### Table of minimum direct gaps for crystals of space group Cmcm that contain oxygen

Calculations with PBEsol in SIESTA 5.4.2 give the minimum direct gaps listed below for 7 crystals of space group Cmcm that contain oxygen. The structures entering these calculations were taken from an earlier relaxation with r2SCAN. Unlike the other columns, the mean atomic mass is not calculated but taken from the formula.

| crystal | minimum direct gap (eV) | mean atomic mass (u) |
|---|---|---|
| SiO2 | 6.30 | 20.0 |
| MgSO4 | 5.84 | 20.1 |
| Al2O3 | 4.58 | 20.4 |
| Y2HfO5 | 4.39 | 54.5 |
| CdSO4 | 3.26 | 34.7 |
| La3NbO7 | 3.05 | 56.5 |
| NaNbO3 | 1.70 | 32.8 |

Crystals with a larger minimum direct gap tend to have a lower mean atomic mass. An exception is found in Y2HfO5 and NaNbO3: although the minimum direct gap of Y2HfO5 is larger (4.39 eV against 1.70 eV), its mean atomic mass is higher than that of NaNbO3 (54.5 u against 32.8 u). Among these crystals, the minimum direct gap of SiO2 is the largest, at 6.30 eV. That of NaNbO3 is the smallest, at 1.70 eV.